The table lists the density and volume per atom of 8 crystals of space group I4_1md, calculated with PET-OMat-S in UPET 0.3.1. Unlike the other columns, the mean atomic mass follows directly from the formula.

| crystal | mean atomic mass (u) | density (g/cm³) | volume per atom (Å³) |
|---|---|---|---|
| TaN | 97 | 14.8 | 10.958 |
| NbN | 53 | 8.0 | 11.123 |
| MnMoN | 55 | 8.2 | 11.135 |
| TiTaO4 | 49 | 7.0 | 11.495 |
| MoP | 63 | 7.3 | 14.533 |
| NbP | 62 | 6.4 | 16.154 |
| NbAs | 84 | 7.8 | 17.873 |
| NdAlSi | 66 | 5.1 | 21.746 |

The density mostly falls as the volume per atom rises across the table. NbAs runs against this: its volume per atom is larger than that of TiTaO4 (17.873 Å³ against 11.495 Å³), yet its density is higher (7.8 g/cm³ against 7.0 g/cm³). NbAs is denser than TiTaO4 although its volume per atom is larger. The reason is the higher mean atomic mass, 84 u against 49 u, since density is the mean atomic mass divided by the volume per atom. At 21.746 Å³, the volume per atom of NdAlSi is the largest in the table. That of TaN, at 10.958 Å³, is the smallest. Crystals that contain nitrogen, 3 in number, average 11.072 Å³ in volume per atom. The remaining ones average 16.360 Å³. With one element replaced by the next in its group, the volume per atom grows each time: NbN 11.123 Å³, NbP 16.154 Å³, NbAs 17.873 Å³.